### Films that contain yttrium compared by density of states near the Fermi level, work function, mean nearest-neighbour distance and surface energy

The following 9 films that contain yttrium were calculated with r2SCAN, using the unnamed plane-wave code. For each crystal the table shows the density of states near the Fermi level, work function, mean nearest-neighbour distance and surface energy.

| crystal | crystal structure | film | DOS within 0.2 eV of the Fermi level (states/eV per atom) | work function (eV) | mean nearest-neighbour distance (Å) | surface energy (J/m²) |
|---|---|---|---|---|---|---|
| YTaC2(11-20) | R-3m | 4.9 Å | 0.504 | 3.504 | 2.2100 | 2.87 |
| YIr2Si2(100) | I4/mmm | 12.0 Å | 0.471 | 4.461 | 2.4963 | 2.25 |
| Y2Ni2Ge(100) | Immm | 6.1 Å | 0.750 | 3.427 | 2.5504 | 1.46 |
| YScSb(100) | P4/nmm | 6.4 Å | 1.269 | 3.508 | 3.0572 | 1.23 |
| YScPb(100) | I4/mmm | 4.5 Å | 1.491 | 3.360 | 3.0392 | 1.17 |
| YBi(110) | rock salt | 11.0 Å | 0.284 | 3.872 | 3.1111 | 1.05 |
| LaY(11-20) | R3m | 7.4 Å | 1.500 | 2.806 | 3.4928 | 0.93 |
| YGe3(001) | Cmcm | 3.9 Å | 0.369 | 4.406 | 2.5692 | 0.86 |
| Y5AuTe4(001) | I4/m | 9.1 Å | 0.593 | 3.179 | 2.9287 | 0.57 |

Crystals with a higher density of states near the Fermi level mostly have a smaller work function, though this is a tendency and not a strict rule. Compare YIr2Si2(100) with YBi(110). Although YIr2Si2(100) has the higher density of states near the Fermi level (0.471 states/eV per atom versus 0.284 states/eV per atom), its work function of 4.461 eV is larger than the 3.872 eV of YBi(110). Another exception is found for YScSb(100) and Y5AuTe4(001). With 1.269 states/eV per atom, YScSb(100) has a higher density of states near the Fermi level than Y5AuTe4(001) with 0.593 states/eV per atom, while the work function of YScSb(100) (3.508 eV) is larger than that of Y5AuTe4(001) (3.179 eV).